Calculated gap between filled and empty levels and defect formation energy of sulfur vacancies in crystals that contain sulfur

This table holds 14 sulfur vacancies in crystals that contain sulfur. The gap between filled and empty levels and defect formation energy shown for each were calculated with PBEsol in GPAW 26.7.0.

```
crystal,crystal structure,defect,gap between filled and empty levels (eV),defect formation energy (eV)
Zn6TeSe3S2,P3m1,"S vacancy (site 1 of 2), cell of 35 atoms",0.4,3.72
HfS2,–,"S vacancy, sheet, cell of 35 atoms",0.0,-0.22
ZnHgS2,P6_3mc,"S vacancy (next to 1 Hg and 3 Zn), cell of 31 atoms",0.7,2.34
Zn6SeS5,P3m1,"S vacancy (site 3 of 5), cell of 35 atoms",1.2,3.73
Cs4Au6S5,P31m,"S vacancy (3-fold site), cell of 29 atoms",2.0,1.50
CdPbSeS,R3m,"S vacancy, cell of 27 atoms",0.3,2.17
TeSO6,R-3,"S vacancy, cell of 31 atoms",0.0,10.76
Zn2CdSeS2,P3m1,"S vacancy (next to 1 Cd and 3 Zn), cell of 23 atoms",0.7,3.31
SnPb3S4,Cmmm,"S vacancy (next to 5 Pb and 1 Sn), cell of 31 atoms",0.0,2.03
Zn3CdSe2S2,Cm,"S vacancy (next to 3 Cd and 1 Zn), +2.4% biaxial strain in the (11-20) plane, cell of 31 atoms",1.1,2.72
InTlS2,R-3m,"S vacancy, cell of 27 atoms",0.4,2.39
SnPbTeS,R3m,"S vacancy, cell of 27 atoms",0.1,1.96
Zn3Hg2SeS4,R3m,"S vacancy (site 2 of 4), cell of 29 atoms",1.1,1.35
Al2CdS4,spinel,"S vacancy, cell of 27 atoms",1.4,3.03
```

The highest defect formation energy in the table belongs to the S vacancy in TeSO6 (10.76 eV), the lowest to the S vacancy in HfS2 (-0.22 eV). Sorting the table by gap between filled and empty levels does not bring the defect formation energy values into any recognizable order. I split the table into the 3 crystals that contain tellurium and the remaining ones. Their mean defect formation energies are 5.48 eV and 2.21 eV. I treat the defects as neutral and take the pure elements as the source and sink for exchanged atoms.